**The change in volume per atom and density of states near the Fermi level of point defects in crystals that contain aluminium**

Here we collect calculated values of the change in volume per atom and density of states near the Fermi level for 14 point defects in crystals that contain aluminium. Every value comes from PBEsol calculations run in the unnamed plane-wave code.

```
crystal,crystal structure,defect,change in volume (%),DOS within 0.4 eV of the Fermi level (states/eV per atom)
TiAl3,Cu3Au type,"Nb-doped, cell of 32 atoms",0.187,0.6
ScAl2,cubic Laves,"Hf-doped, cell of 24 atoms",-0.731,0.5
Ti6AlInC2,P4/mmm,"Si-doped, cell of 40 atoms",-0.612,0.7
AlPd,P2_13,"Ge-doped, cell of 32 atoms",0.220,0.2
Al3Cu,C2/m,2.08% Ga,-0.085,0.3
Mn2AlB2,Cmmm,"Mo-doped, cell of 25 atoms",2.972,0.6
Al5Mo,R-3c,"Hg-doped, cell of 48 atoms",0.906,0.2
MnAl,P4/mmm,10% Ga,-0.066,0.6
Ca2Al7Cu,Cmm2,"Sn-doped, cell of 30 atoms",1.496,0.3
Zr3AlIn2,P4/mmm,"Tl-doped, cell of 24 atoms",1.277,0.7
Al6Ni3PtRu2,P4/mmm,4.17% Ge,0.278,0.4
ZrAl3,I4/mmm,25% W,-3.746,0.4
Al10WMo,P312,"Si-doped, cell of 48 atoms",-0.371,0.2
AlPt,P2_13,"Cu-doped, cell of 32 atoms",-0.360,0.1
```

In this table there is no clear relation between the density of states near the Fermi level and the change in volume per atom.